Table of volumes per atom for crystals that contain tin

Calculated values of the volumes per atom for 17 crystals that contain tin are collected in the table. The calculations used PBE in the unnamed code. The mean atomic mass is not a result of the calculations. It follows directly from the formula. Keep in mind that volumes from PBE are usually slightly too large, so the densities are slightly too low.

| crystal | mean atomic mass (u) | volume per atom (Å³) |
|---|---|---|
| Si2Sn5 (P6/mmm) | 93 | 48.05 |
| SnO2 (P4_2/mmc) | 50 | 20.39 |
| SnH (P-3m1) | 60 | 27.65 |
| Mg3Sn2N2 (P4mm) | 48 | 21.04 |
| SnBi3O (P4mm) | 152 | 40.64 |
| Ge2SnSe3 (P-3m1) | 83 | 24.34 |
| SnPb3Se4 (I4/mmm) | 132 | 29.53 |
| Hf3SnTe8 (C2/m) | 140 | 34.98 |
| W2SnN3 (P6/mmm) | 88 | 12.30 |
| Sn4C (P-3m1) | 97 | 22.83 |
| Ca3Sn3N2 (P-3m1) | 63 | 22.59 |
| Zn3SnO (Pm-3m) | 66 | 16.60 |
| Ti3SnO8 (Immm) | 33 | 11.14 |
| Sn3Se2 (P-3m1) | 103 | 27.47 |
| SnSe2 (Fmmm) | 92 | 25.45 |
| Sn3Cl (Cu3Au type) | 98 | 27.38 |
| CsSn2N3 (P6/mmm) | 69 | 16.18 |

Of all the crystals listed, Si2Sn5 has the largest volume per atom (48.05 Å³) and Ti3SnO8 the smallest (11.14 Å³). On the whole, the volume per atom is larger where the mean atomic mass is higher. Against this tendency, W2SnN3 has a higher mean atomic mass than SnH (88 u against 60 u) and still a smaller volume per atom (12.30 Å³ against 27.65 Å³). A mean volume per atom of 18.03 Å³ is found for the 4 crystals that contain nitrogen, and one of 27.42 Å³ for the others.